# Crystals that contain sulfur: minimum direct gaps

This page collects the calculated minimum direct gaps of 11 crystals that contain sulfur, obtained with optB88-vdW in VASP. All crystal structures had been relaxed with another method, rVV10, before these runs. The mean atomic mass is not a calculated result but follows from the formula.

| crystal | minimum direct gap (eV) | mean atomic mass (u) |
|---|---|---|
| Ge4Sn4Te9S3 (P1) | 0.44 | 100.50 |
| Sn4TeSeS2 (Pm) | 0.82 | 93.19 |
| CdSn5S6 (Pm) | 0.86 | 74.86 |
| W3MoSe2S6 (P3m1) | 0.95 | 83.15 |
| PtSn2Se3S3 (Cm) | 0.96 | 85.07 |
| Sn4Se3S (Pm) | 0.97 | 92.98 |
| Si4Sn4Te9S3 (P1) | 1.02 | 91.59 |
| Ge4Se3S (Pm) | 1.12 | 69.94 |
| SnS (Pnma) | 1.13 | 75.38 |
| Ge3SnSe2S2 (Pm) | 1.20 | 69.83 |
| WMo3S8 (P-6m2) | 1.41 | 60.68 |

A larger minimum direct gap tends to go with a lower mean atomic mass. Compare Si4Sn4Te9S3 and CdSn5S6: the minimum direct gap of Si4Sn4Te9S3 is larger (1.02 eV against 0.86 eV), but its mean atomic mass is higher (91.59 u against 74.86 u). Sn4Se3S and W3MoSe2S6 are another exception: Sn4Se3S has the larger minimum direct gap (0.97 eV against 0.95 eV), but its mean atomic mass is higher (92.98 u against 83.15 u). At 1.41 eV, the minimum direct gap of WMo3S8 is the largest in the table. At 0.44 eV, that of Ge4Sn4Te9S3 is the smallest.